### Table of work function, surface energy and density of states near the Fermi level for films that contain palladium

The table below lists the work function, surface energy and density of states near the Fermi level of 15 films that contain palladium. All values were calculated with LDA in Quantum ESPRESSO.

```
crystal         crystal structure    film  work function (eV)  surface energy (J/m²)  DOS within 0.2 eV of the Fermi level (states/eV per atom)
Pd3Ir(10-10)                P-3m1   9.4 Å                5.64                   2.14                                                       1.70
Co3Pd4(100)                  C2/m  15.7 Å                5.12                   2.20                                                       1.12
Pd4S(100)                 P-42_1c   5.1 Å                5.40                   1.40                                                       1.01
AuPd(11-20)                  R-3m   7.0 Å                5.30                   1.86                                                       0.79
PdPtSi2(010)               Pmn2_1   5.5 Å                5.26                   1.92                                                       0.65
PdSb(10-10)             NiAs type  10.5 Å                4.79                   0.98                                                       0.62
Al3NiPd(11-20)               P3m1   4.1 Å                4.85                   1.76                                                       0.54
CoPdO2(11-20)                R-3m   8.4 Å                4.96                   2.06                                                       0.50
Pd2Pt4Ge3(010)               Amm2   5.8 Å                5.39                   1.77                                                       0.50
PdSi(001)                    Pnma   6.0 Å                4.78                   1.88                                                       0.47
PdSe2(001)                   Pa-3  12.2 Å                5.09                   0.46                                                       0.46
CoHgPd2O4(100)               C2/m   5.9 Å                4.40                   1.81                                                       0.45
InPd2As(100)               Pmn2_1   5.3 Å                4.72                   1.29                                                       0.43
HgPd(110)                  P4/mmm   8.5 Å                4.85                   1.22                                                       0.36
Pd2Ge(10-10)                P-62m  11.5 Å                5.05                   1.73                                                       0.28
```

In most pairs of crystals, the one with the larger work function also has the higher density of states near the Fermi level. Compare PdSe2(001) with PdSb(10-10): although PdSe2(001) has the larger work function, 5.09 eV as opposed to 4.79 eV, its density of states near the Fermi level (0.46 states/eV per atom) is lower than that of PdSb(10-10) (0.62 states/eV per atom). A further exception is Pd2Ge(10-10): its work function of 5.05 eV is larger than that of PdSi(001) (4.78 eV), yet its density of states near the Fermi level of 0.28 states/eV per atom is lower than that of PdSi(001), which is 0.47 states/eV per atom. Of all crystals in the table, Pd3Ir(10-10) has the largest work function, at 5.64 eV, and CoHgPd2O4(100) the smallest, at 4.40 eV.